## Longitudinal speed of sound, product of resistivity and mean free path and Poisson's ratio of crystals of three elements

This table shows the longitudinal speed of sound, product of resistivity and mean free path and Poisson's ratio of 6 crystals of three elements. None of the values is measured: all were calculated in the unnamed plane-wave code with r2SCAN.

```
crystal,longitudinal speed of sound (km/s),resistivity × mean free path (×10⁻¹⁶ Ω m²),Poisson's ratio
TaNbN2 (P-3m1),7.397,16.54,0.2336
TiTaRu2 (P4/mmm),5.598,10.83,0.3376
WMoC (Pmn2_1),6.530,8.20,0.2801
Al2CoCu (Heusler),6.612,7.89,0.3026
ZrNbMo2 (Heusler),5.074,5.36,0.4174
RuWMo2 (Heusler),5.708,5.00,0.3466
```

The product of resistivity and mean free path of TaNbN2, 16.54 ×10⁻¹⁶ Ω m², is the largest in the table, while that of RuWMo2, 5.00 ×10⁻¹⁶ Ω m², is the smallest. If we compare the product of resistivity and mean free path with the Poisson's ratio, we see a general tendency for a larger product of resistivity and mean free path to come with a lower Poisson's ratio. TiTaRu2 and WMoC are one example that goes against this tendency. TiTaRu2 has the larger product of resistivity and mean free path (10.83 ×10⁻¹⁶ Ω m² against 8.20 ×10⁻¹⁶ Ω m²), but its Poisson's ratio is higher: 0.3376 against 0.2801. Among the crystals, 3 contain molybdenum. Their mean product of resistivity and mean free path is 6.19 ×10⁻¹⁶ Ω m², against 11.75 ×10⁻¹⁶ Ω m² for the other crystals.